### Crystals that contain oxygen: transverse speed of sound and elastic constant C12

For 10 crystals that contain oxygen we calculated the transverse speed of sound and elastic constant C12 with SevenNet-0+D3(BJ) in SevenNet 0.13.0, and the table collects those values.

| crystal | structure | transverse speed of sound (km/s) | C12 (GPa) |
|---|---|---|---|
| NaTi2BiO6 | Fm-3m | 3.74 | 109.3 |
| Zr2N2O | I4/mmm | 2.42 | 110.2 |
| KTaO2 | P6_3/mmc | 2.63 | 185.5 |
| Sc3AlO6 | R3 | 4.66 | 158.0 |
| K2BaMgP2O8 | P-3m1 | 3.42 | 65.3 |
| AlGaCu2O4 | P-3m1 | 3.17 | 88.4 |
| Mg4ZnCdO6 | P-3m1 | 3.83 | 98.2 |
| Lu4Ti3O12 | R-3 | 3.23 | 171.3 |
| In2CdO4 | spinel | 2.39 | 117.9 |
| TiSiO4 | F-43m | 3.57 | 108.3 |

For elastic constant C12, the two ends are KTaO2 at 185.5 GPa and K2BaMgP2O8 at 65.3 GPa. Transverse speed of sound and elastic constant C12 don't seem to be connected in any clear way for these crystals. For AlGaCu2O4 and Lu4Ti3O12 the transverse speed of sound hardly differs (3.17 km/s and 3.23 km/s), while the elastic constant C12 clearly does (88.4 GPa and 171.3 GPa). Whether all of these crystals can be made is a separate question that calculations of this kind do not answer, since some exist only on paper.